The table lists the surface energy, electron affinity and band gap of 8 films that contain sulfur. All values were calculated with PBEsol in VASP.

```
crystal          crystal structure   film  surface energy (J/m²)  electron affinity (eV)  band gap (eV)
AgBiSCl2(100)                 Cmcm  4.0 Å                   0.19                     4.2            2.1
MgHg2S3(11-20)                P3m1  4.1 Å                   0.29                     4.1            1.8
Ge5Te2Se2S(010)                 Cm  8.0 Å                   0.30                     4.1            0.7
NaBiS2(11-20)                 R-3m  4.0 Å                   0.33                     2.6            2.3
GeSnS2(010)                     Cm  5.9 Å                   0.41                     3.9            0.4
KInS2(11-20)                  R-3m  5.8 Å                   0.42                     2.9            1.7
CdZnS2(110)                  I-42d  6.0 Å                   0.50                     3.9            2.1
CsLuS2(11-20)             P6_3/mmc  9.9 Å                   0.59                     1.9            2.1
```

Crystals with a larger electron affinity mostly have a lower surface energy. Compare CdZnS2(110) and NaBiS2(11-20). CdZnS2(110) has a larger electron affinity, 3.9 eV against 2.6 eV. Yet its surface energy is higher, 0.50 J/m² against 0.33 J/m².